**Calculated band gaps for crystals that contain oxygen**

I calculated the band gaps of 12 crystals that contain oxygen with G0W0@r2SCAN in VASP 6.6.1, and the results are in the table below. Before these calculations, the structures had been relaxed with HSE06. I added the mean atomic mass for comparison. It comes from the formula, not from the calculations.

```
crystal           mean atomic mass (u)  band gap (eV)
Li3AlGa2O6 (Cm)                     24            3.5
SrO2 (Cmcm)                         40            5.2
SrSnO3 (Pnma)                       51            4.0
Ca2HfO4 (I4/mmm)                    46            5.4
Cd4SiSnO8 (P2/m)                    52            2.0
LaGaAu2O4 (C2/m)                    83            2.2
RbReO4 (I4_1/a)                     56            7.8
Sc3Ga3WO12 (R3)                     38            5.2
CaTiO3 (I4/mcm)                     27            4.0
YCuO2 (R-3m)                        46            3.6
Ga2O3 (Pbcn)                        37            4.6
Ta2O5 (C2/c)                        63            4.7
```

The band gap does not follow the mean atomic mass in any obvious pattern here. RbReO4 has the largest band gap in the table, 7.8 eV, and Cd4SiSnO8 the smallest, 2.0 eV.